The 13 crystals of four elements in the table below are compared by their band gap, formation energy and mean nearest-neighbour distance, which were computed with GPAW 26.7.0 at the PW91 level. It should be said that the mean atomic mass does not come from the calculations but simply from the formula of each crystal.

| crystal | structure | band gap (eV) | formation energy (eV/atom) | mean nearest-neighbour distance (Å) | mean atomic mass (u) |
|---|---|---|---|---|---|
| AgPdSnSb | P3m1 | 0.000 | -0.23 | 2.78 | 113.7 |
| Al2InSb2As | I-4m2 | 0.307 | -0.24 | 2.64 | 81.2 |
| SiGePbC | R3m | 0.000 | 0.57 | 2.13 | 80.0 |
| Ga5InSb3P3 | Pm | 0.000 | -0.23 | 2.49 | 76.8 |
| Ga6Sb3AsP2 | Pm | 0.000 | -0.23 | 2.51 | 76.7 |
| TaSiGeC | R3m | 0.000 | 0.29 | 2.07 | 73.4 |
| Na2YTe2F | Cmmm | 0.951 | -1.70 | 2.74 | 68.2 |
| SnGeSiC | R3m | 0.000 | 0.37 | 2.11 | 57.9 |
| LuNi2B2C | I4/mmm | 0.000 | -0.53 | 1.85 | 54.3 |
| KNaTa2O6 | R3 | 4.480 | -2.67 | 2.06 | 52.0 |
| NbSiGeC | R3m | 0.000 | 0.29 | 2.07 | 51.4 |
| K2TaNbO6 | Fm-3m | 1.795 | -2.65 | 2.17 | 44.8 |
| CoNiRuSi6 | P3m1 | 0.000 | -0.34 | 2.34 | 43.0 |

Crystals with a larger band gap tend to have a lower formation energy, although this is a general tendency and not a strict rule. Al2InSb2As does not follow this trend, however: its band gap is larger than that of LuNi2B2C (0.307 eV against 0.000 eV), yet its formation energy, -0.24 eV/atom, is higher than the -0.53 eV/atom of LuNi2B2C.

These calculations cannot tell whether every one of these crystals can be produced, and some of them are known only as hypothetical structures.